### Results for crystals of space group P2/m that contain gallium: density, mean nearest-neighbour distance and lattice parameter c

The density, mean nearest-neighbour distance and lattice parameter c shown here for 8 crystals of space group P2/m that contain gallium come from r2SCAN calculations run in GPAW 26.7.0. Unlike the other columns, the mean atomic mass is simply worked out from each formula.

| crystal | density (g/cm³) | mean atomic mass (u) | mean nearest-neighbour distance (Å) | c (Å) |
|---|---|---|---|---|
| LiGa2Ag | 6.6 | 63.56 | 2.7554 | 7.171 |
| GaInTeSe | 6.3 | 97.78 | 2.8800 | 10.296 |
| LiGa2Cd | 6.1 | 64.70 | 2.7646 | 7.586 |
| LiZnGa2 | 5.6 | 52.94 | 2.6709 | 7.371 |
| MnGaTe2I | 5.3 | 101.35 | 2.7853 | 8.776 |
| MnGaSe2I | 5.0 | 81.90 | 2.6108 | 8.012 |
| LiMgGa2 | 4.1 | 42.67 | 2.7863 | 7.109 |
| GaCdS2Cl | 4.0 | 56.34 | 2.4718 | 7.797 |

GaInTeSe comes out on top for lattice parameter c with 10.296 Å, while LiMgGa2 sits at the bottom with 7.109 Å. In most cases, the crystals with a higher mean atomic mass also show a larger lattice parameter c. LiGa2Ag and LiZnGa2 go against the trend. With 63.56 u against 52.94 u, LiGa2Ag has the higher mean atomic mass, yet its lattice parameter c of 7.171 Å is smaller than the 7.371 Å of LiZnGa2. On average, the lattice parameter c is 7.309 Å for the 4 crystals that contain lithium and 8.720 Å for the rest.